### The degree of spin polarisation near the Fermi level and net spin moment per atom of crystals that contain nickel from calculation

I ran LDA calculations in FLEUR for 6 crystals that contain nickel, and the table gives their degree of spin polarisation near the Fermi level and net spin moment per atom. I took the structures from an earlier relaxation with PBE. Mean atomic masses are taken from the formulas and are not calculated results.

```
crystal           degree of spin polarisation (%)  mean atomic mass (u)  net moment per atom (μB)
CoNiRu (I4mm)                                 4.7                  72.9                      0.37
CoNiMo (I4mm)                                16.8                  71.2                      0.26
Mn3NiTe4 (C2/m)                              33.5                  91.7                      0.45
FeCoNi (I4mm)                                69.1                  57.8                      1.57
Fe5Co3Ni2 (Cmmm)                             72.8                  57.3                      1.95
Co3Ni2Pd5 (Cmmm)                             77.7                  82.6                      0.87
```

The net spin moment per atom and the degree of spin polarisation near the Fermi level tend to move together in this set: crystals with a larger net spin moment per atom usually have a higher degree of spin polarisation near the Fermi level. Against this trend, CoNiRu has a degree of spin polarisation near the Fermi level of 4.7 %, which is lower than the 16.8 % of CoNiMo, although its net spin moment per atom of 0.37 μB is larger than the 0.26 μB of CoNiMo.